The table below gives the electron affinity, minimum direct gap and ionisation energy of 10 films that contain phosphorus, all calculated with HSE06@PBE in GPAW 26.7.0. The crystal structures themselves come from an earlier relaxation with PBEsol.

```
crystal         crystal structure                   film  electron affinity (eV)  minimum direct gap (eV)  ionisation energy (eV)
Ga4Sb2AsP(010)                 Cm                  6.2 Å                     4.6                      0.9                     5.2
InBAsP(100)                Pmn2_1                  5.5 Å                     4.6                      1.1                     5.5
AlGa2P3(100)                 Imm2                  5.8 Å                     4.9                      1.4                     6.0
Cd2PCl(11-20)                   –  9 Å, P at the surface                     4.1                      1.7                     5.8
Ga5AsP4(010)                   Cm                  7.8 Å                     3.9                      2.2                     5.7
Ge2PNO(010)                    Cc                 12.4 Å                     4.0                      2.3                     6.2
Al2InAs2P(100)              I-4m2                  4.1 Å                     3.4                      2.4                     5.7
Ga3AsP2(100)                 Imm2                  3.9 Å                     3.5                      2.6                     5.9
AlInP2(11-20)                 R3m                  4.0 Å                     3.4                      2.9                     6.2
Al2AsP(11-20)                 R3m                  3.9 Å                     3.4                      3.0                     6.3
```

The table suggests that the minimum direct gap tends to be smaller in crystals whose electron affinity is larger, at least as a rule. Take AlGa2P3(100) and Ga4Sb2AsP(010), which do not fit: the electron affinity of AlGa2P3(100) is larger (4.9 eV, against 4.6 eV for Ga4Sb2AsP(010)), whilst its minimum direct gap is larger (1.4 eV, against 0.9 eV). Of all the crystals here, Al2AsP(11-20) has the largest minimum direct gap (3.0 eV) and Ga4Sb2AsP(010) the smallest (0.9 eV).